Computed values of net spin moments per atom for crystals of space group C2

The following table contains calculated net spin moments per atom for 11 crystals of space group C2. The calculations used HSE06 as implemented in the unnamed code. The crystal structures were relaxed beforehand with PBE, a different method from the one used for these values. The mean atomic mass given in the table derives from the formula alone.

| crystal | mean atomic mass (u) | net moment per atom (μB) |
|---|---|---|
| V2MnNiO7 | 30 | 0.64 |
| V2MnCdO7 | 35 | 0.45 |
| CsVAs2Te7 | 112 | 0.18 |
| V2MnCuO7 | 30 | 0.36 |
| KCrP2S7 | 34 | 0.27 |
| Fe3RuN | 57 | 1.80 |
| KMnP2S7 | 35 | 0.36 |
| V2MnFeO7 | 30 | 0.82 |
| V2In2S3O3 | 48 | 0.40 |
| Co3RuN | 58 | 1.20 |
| CsMnAs2Te7 | 112 | 0.28 |

Fe3RuN has the largest net spin moment per atom in the table, 1.80 μB. The smallest value, 0.18 μB, belongs to CsVAs2Te7. The mean atomic mass does not vary in any consistent way with the net spin moment per atom among these crystals.